**Computed defect formation energy and maximum shift of a host atom of point defects in crystals that contain scandium**

The following table covers 8 point defects in crystals that contain scandium. It shows their calculated defect formation energy and maximum shift of a host atom, obtained with SevenNet-l3i5 in SevenNet.

```
crystal   crystal structure                                                                    defect  defect formation energy (eV)  max. shift of a host atom (Å)
YSc2InN4               C2/m                                        Sc-on-Y antisite, cell of 32 atoms                        -0.379                           0.08
ScZnInO4                R3m  O interstitial, +3% biaxial strain in the (0001) plane, cell of 29 atoms                         1.140                           0.80
CaSc2CO2             I4/mmm                                               C vacancy, cell of 29 atoms                         1.487                           0.19
Sc5GaN6               P-3m1                                 N vacancy (site 3 of 3), cell of 47 atoms                         2.169                           0.13
Sc4In3N7               C2/m                                In vacancy (site 2 of 2), cell of 27 atoms                         2.488                           0.19
YSc3AlN5                R3m                                 N vacancy (site 3 of 5), cell of 29 atoms                         2.730                           0.23
ScInCdO4                R3m                                         Cd interstitial, cell of 29 atoms                         3.398                           0.24
Sc6InN7                C2/m                                Sc vacancy (site 1 of 3), cell of 27 atoms                         7.619                           0.17
```

The O interstitial in ScZnInO4 has the largest maximum shift of a host atom in the table, 0.80 Å. At the other end, the Sc-on-Y antisite in YSc2InN4 has the smallest maximum shift of a host atom, 0.08 Å. Knowing the maximum shift of a host atom of a crystal here tells us little about its defect formation energy. The two are not clearly related. Averaged over the 3 crystals that contain oxygen, the maximum shift of a host atom is 0.41 Å. Averaged over all other crystals, it is 0.16 Å. Two points apply to the defects. They are neutral, and their energies are for exchange of atoms with the pure elements.